### Table of crystals that contain gallium with band gaps

I computed band gaps for 9 crystals that contain gallium with PBE+SOC, using SIESTA 5.4.2. The results are in the table. I relaxed all crystal structures with PBE before these calculations. The mean atomic mass is not a calculated result. It follows from the formula.

```
crystal    structure  mean atomic mass (u)  band gap (eV)
GaInB2Sb4         Cm                 86.65            0.0
GaInAsP         P3m1                 72.61            0.0
Ga3Ag3Sn2       Pmm2                 96.27            0.0
GaSbN2          P3m1                 54.87            0.1
GaB5P6            Cm                 25.80            0.2
Ga4Te2SeS         Pm                 80.64            0.8
YGaN2           P3m1                 46.66            0.9
Al3GaP4        P-43m                 34.32            1.6
KGaF4          I-4m2                 30.80            5.1
```

Where the band gap is larger, the mean atomic mass is mostly lower. Compare Ga4Te2SeS and GaSbN2. The band gap of Ga4Te2SeS is larger (0.8 eV against 0.1 eV), but its mean atomic mass, 80.64 u, is higher than that of GaSbN2, 54.87 u.